Below are 14 crystals with the Heusler structure that contain aluminium with their Fermi velocity and density of states near the Fermi level. The values come from LDA calculations run in Elk 10.4.9. Relaxation of the structures was done earlier, using PBEsol. The mean atomic mass comes from the formula alone, not from the calculations.

| crystal | mean Fermi velocity (×10⁵ m/s) | DOS within 0.2 eV of the Fermi level (states/eV per atom) | mean atomic mass (u) |
|---|---|---|---|
| AlGaCo2 | 2.8 | 0.602 | 53.64 |
| MgSc2Al | 3.1 | 0.673 | 35.30 |
| Li2TiAl | 3.3 | 0.581 | 22.18 |
| TiAlRu2 | 3.4 | 0.875 | 69.25 |
| Lu2MgAl | 3.9 | 0.589 | 100.31 |
| Al2NiRu | 4.5 | 0.404 | 53.43 |
| ScAlAg2 | 5.8 | 0.410 | 71.92 |
| YAlAg2 | 6.6 | 0.374 | 82.91 |
| HfAlAu2 | 7.8 | 0.311 | 149.85 |
| MgAlRh2 | 8.3 | 0.280 | 64.28 |
| MgAlIr2 | 9.3 | 0.282 | 108.93 |
| Al2NiCu | 10.4 | 0.225 | 44.05 |
| LiAlAg2 | 12.2 | 0.269 | 62.42 |
| MgAlAg2 | 12.9 | 0.213 | 66.76 |

Among these crystals, TiAlRu2 has the highest density of states near the Fermi level (0.875 states/eV per atom) and MgAlAg2 the lowest density of states near the Fermi level (0.213 states/eV per atom). The density of states near the Fermi level mostly runs against the Fermi velocity. A higher Fermi velocity usually comes with a lower density of states near the Fermi level. TiAlRu2 and AlGaCo2 go against this. Although TiAlRu2 has the higher Fermi velocity of the two (3.4 ×10⁵ m/s and 2.8 ×10⁵ m/s), its density of states near the Fermi level of 0.875 states/eV per atom is higher than the 0.602 states/eV per atom of AlGaCo2.